Using SIESTA, LDA calculations were carried out for 8 crystals of space group P4/nmm that contain arsenic. The table holds their calculated density and band gap.

| crystal | density (g/cm³) | band gap (eV) |
|---|---|---|
| NaFeAs | 5.178 | 0.0 |
| TiVAs | 6.321 | 0.0 |
| ZnSbAsO | 6.979 | 0.0 |
| BaZnAsF | 6.144 | 0.3 |
| NaZnAs | 4.774 | 0.6 |
| SrCdAsF | 6.270 | 1.0 |
| NaMgAs | 3.071 | 1.1 |
| KMgAs | 3.034 | 1.3 |

Where the band gap was larger, the density was usually lower. Against this, SrCdAsF had a larger band gap than NaFeAs (1.0 eV and 0.0 eV), while its density was higher (6.270 g/cm³ and 5.178 g/cm³). LDA band gaps tend to underestimate the measured gaps. Volumes from LDA tend to be somewhat smaller than measured ones, which makes the computed densities slightly high.